# Calculated electron affinity, ionisation energy and minimum direct gap for films that contain cadmium

The table below lists the electron affinity, ionisation energy and minimum direct gap of 9 films that contain cadmium, all calculated with r2SCAN in GPAW.

| crystal | crystal structure | film | electron affinity (eV) | ionisation energy (eV) | minimum direct gap (eV) |
|---|---|---|---|---|---|
| CdGeAs2(110) | I-42d | 6.3 Å | 4.7 | 5.36 | 0.70 |
| Cd2SeS(10-10) | P6_3mc | 7.3 Å | 4.5 | 5.92 | 1.45 |
| CdS(110) | zinc blende | 10.3 Å | 4.3 | 6.21 | 1.95 |
| CdSn2As2(11-20) | R-3m | 6.1 Å | 4.1 | 4.32 | 0.36 |
| CdSiSbN(11-20) | P3m1 | 9.8 Å | 3.9 | 4.90 | 0.98 |
| HgCdTe2(11-20) | R3m | 7.0 Å | 3.9 | 5.29 | 1.37 |
| MgZn2CdS4(010) | Cm | 9.8 Å | 3.5 | 6.42 | 2.93 |
| Cd2PI(11-20) | P3m1 | 4.3 Å | 3.3 | 5.82 | 2.93 |
| BaCd2P2(10-11) | P-3m1 | 6.9 Å | 2.2 | 3.65 | 1.44 |

Crystals with a higher ionisation energy mostly have a larger minimum direct gap as well. CdGeAs2(110) and BaCd2P2(10-11) go against this. Although CdGeAs2(110) has the higher ionisation energy of the two, 5.36 eV against 3.65 eV, its minimum direct gap is smaller, 0.70 eV against 1.44 eV. With ionisation energies of 5.92 eV and 5.82 eV, Cd2SeS(10-10) and Cd2PI(11-20) are nearly alike in this respect, yet the minimum direct gap of Cd2SeS(10-10) is 1.45 eV and that of Cd2PI(11-20) is 2.93 eV. Averaged over the 3 crystals that contain sulfur, the ionisation energy is 6.18 eV. For the rest it is 4.89 eV.